The table below lists the lattice parameter a and lattice parameter b of 8 crystals of space group Pm that contain chlorine. All values were calculated with PET-MAD-S 1.6+D3(BJ) in UPET.

```
crystal	a (Å)	b (Å)
La2Br5Cl	7.742	4.516
LaBrCl2	7.505	4.421
La2BrCl5	7.395	4.396
Li2Mo6P3Cl3	8.226	4.357
NaSbBr2Cl2	6.467	4.085
Bi4S4Br3Cl	8.170	4.056
Bi4S4BrCl3	8.003	4.025
Ti2AsPCl2	5.900	3.453
```

The lattice parameter a ranges from 5.900 Å for Ti2AsPCl2 to 8.226 Å for Li2Mo6P3Cl3. The lattice parameter a and the lattice parameter b appear to vary independently of each other within this set.